### Results for crystals of space group P3m1 that contain phosphorus: density, mean nearest-neighbour distance and formation energy

The density, mean nearest-neighbour distance and formation energy of 11 crystals of space group P3m1 that contain phosphorus were obtained from r2SCAN calculations performed with VASP 6.6.1 and are collected in the table. The mean atomic mass is not a result of the calculations but follows directly from the chemical formula.

```
crystal    mean atomic mass (u)  density (g/cm³)  mean nearest-neighbour distance (Å)  formation energy (eV/atom)
Al5GaP2N4                  26.9              3.4                                1.977                       -0.98
Al2GaAsP2                  43.4              3.4                                2.378                       -0.62
Ga5BP2N4                   39.8              5.1                                1.927                       -0.44
AlGeP                      43.5              3.4                                2.377                       -0.43
Al2SbP                     51.7              3.5                                2.454                       -0.40
In3As2P                    87.5              5.3                                2.599                       -0.38
In3AsP2                    80.2              5.0                                2.570                       -0.37
AlIn2Sb2P                  88.5              4.9                                2.597                       -0.28
B3AsPN                     25.4              4.0                                1.797                       -0.12
In3Bi2P                   132.2              6.5                                2.739                       -0.09
In6AsPN4                   70.9              6.2                                2.250                       -0.04
```

The mean nearest-neighbour distance ranges from 1.797 Å for B3AsPN to 2.739 Å for In3Bi2P. Where the mean atomic mass is higher, the mean nearest-neighbour distance is mostly larger too. In6AsPN4 goes against this: its mean atomic mass is higher than that of Al2GaAsP2 (70.9 u against 43.4 u), yet its mean nearest-neighbour distance is smaller (2.250 Å against 2.378 Å).